# Log entry, crystals of space group P3_221: band gaps

This table holds the band gaps for 7 crystals of space group P3_221. None of it is measured: the numbers were computed with rev-vdW-DF2, using CP2K. No calculation is needed for the mean atomic mass: it follows from the chemical formula.

```
crystal	band gap (eV)	mean atomic mass (u)
O	3.49	16.0
SiO2	6.23	20.0
S	1.76	32.1
CdS	0.86	72.2
Se	0.91	79.0
Te	0.52	127.6
HgTe	0.39	164.1
```

Where the mean atomic mass is higher, the band gap is usually smaller. An exception to watch for is SiO2. Its mean atomic mass of 20.0 u is above the 16.0 u of O, and still its band gap (6.23 eV) is larger than that of O (3.49 eV). The largest band gap belongs to SiO2, with 6.23 eV, and the smallest band gap to HgTe, with 0.39 eV.